**Elastic constant C13 and mean nearest-neighbour distance of crystals of space group I4_1/a**

Listed: elastic constant C13 and mean nearest-neighbour distance of 8 crystals of space group I4_1/a, computed with PET-OMat-S in UPET 0.3.1.

| crystal | C13 (GPa) | mean nearest-neighbour distance (Å) |
|---|---|---|
| In4Ni | 28 | 2.6953 |
| WAsO4 | 100 | 2.0638 |
| ZnCdF4 | 49 | 2.0251 |
| MnZnF4 | 44 | 2.0052 |
| CdNi2O4 | 115 | 1.9712 |
| CaWO4 | 42 | 1.9373 |
| ZrV2H4 | 114 | 1.8371 |
| KCoO4 | 13 | 1.8266 |

The elastic constant C13 and the mean nearest-neighbour distance appear unrelated here. Of all entries, In4Ni has the largest mean nearest-neighbour distance (2.6953 Å) and KCoO4 the smallest (1.8266 Å).